Crystals that contain nitrogen: cohesive energies

For 9 crystals that contain nitrogen, we calculated the cohesive energies with PBEsol, using VASP 6.6.1, and collect the results here. Structural relaxation was done separately, with r2SCAN. The mean atomic mass is not a calculated result but follows from the formula.

| crystal | structure | mean atomic mass (u) | cohesive energy (eV/atom) |
|---|---|---|---|
| CN | Pnnm | 13 | 6.63 |
| SiC3N4 | Pm | 15 | 6.27 |
| SiCN2 | Pmn2_1 | 17 | 6.12 |
| Si3CN4 | Pm | 19 | 6.06 |
| Al6AsN5 | P31m | 26 | 5.60 |
| Al3InN4 | P-43m | 31 | 5.53 |
| CuCSN | R3m | 30 | 5.11 |
| LiCSN | R3m | 16 | 5.01 |
| AgCSN | R3m | 41 | 4.75 |

Crystals with a higher mean atomic mass tend to have a lower cohesive energy. Al6AsN5 runs against this trend: its mean atomic mass is higher than that of LiCSN (26 u against 16 u), yet its cohesive energy, at 5.60 eV/atom, is higher than the 5.01 eV/atom of LiCSN.

For the 3 crystals that contain sulfur, the mean cohesive energy is 4.96 eV/atom, compared with 6.04 eV/atom for all other entries. Of all entries, CN has the highest cohesive energy, at 6.63 eV/atom, and AgCSN the lowest, at 4.75 eV/atom.